### Calculated effective electron mass and minimum direct gap of crystals that contain cadmium

For 6 crystals that contain cadmium, the effective electron mass and minimum direct gap listed here were obtained from calculations with WC, carried out in SIESTA. Structural relaxation preceded these calculations and was carried out with r2SCAN. It should be understood that the mean atomic mass follows from the formula and is not a calculated result.

| crystal | structure | electron mass (mₑ) | mean atomic mass (u) | minimum direct gap (eV) |
|---|---|---|---|---|
| ZnCdSiGeO6 | R3 | 0.25 | 37.45 | 2.639 |
| Cd6TeS5 | C2 | 0.10 | 80.20 | 0.845 |
| Al4CdO7 | C2/c | 0.40 | 27.69 | 3.093 |
| MgZn2CdS4 | Amm2 | 0.17 | 49.46 | 1.932 |
| MgZn2CdSi2O8 | C2 | 0.34 | 32.26 | 2.708 |
| Cd5Te3Se2 | Cm | 0.05 | 110.28 | 0.462 |

The sequence of the crystals by effective electron mass and their sequence by mean atomic mass run in exactly opposite directions throughout.